# Work function and density of states near the Fermi level of films with (001) faces

Listed below are the work function and density of states near the Fermi level of 7 films with (001) faces. All values were calculated with AM05 using Quantum ESPRESSO. The calculations were based on structures previously relaxed with PBEsol.

| crystal | crystal structure | film | work function (eV) | DOS within 0.2 eV of the Fermi level (states/eV per atom) |
|---|---|---|---|---|
| VNiPt(001) | C2/c | 10.7 Å | 5.0 | 0.885 |
| VO2(001) | rutile | 4.2 Å | 4.6 | 0.385 |
| WSi2(001) | I4/mmm | 3.9 Å | 4.4 | 1.083 |
| Ag2Au3(001) | – | 7 Å, Ag at the surface | 4.2 | 0.273 |
| Ta(001) | bcc | 16.4 Å | 3.8 | 1.099 |
| HfN(001) | rock salt | 4.5 Å | 3.0 | 0.466 |
| CsSi(001) | Cmcm | 11.7 Å | 1.5 | 0.311 |

The density of states near the Fermi level and the work function do not appear to be related in any clear way here. A work function of 5.0 eV is calculated for VNiPt(001), the largest value in the table. The smallest, 1.5 eV, belongs to CsSi(001).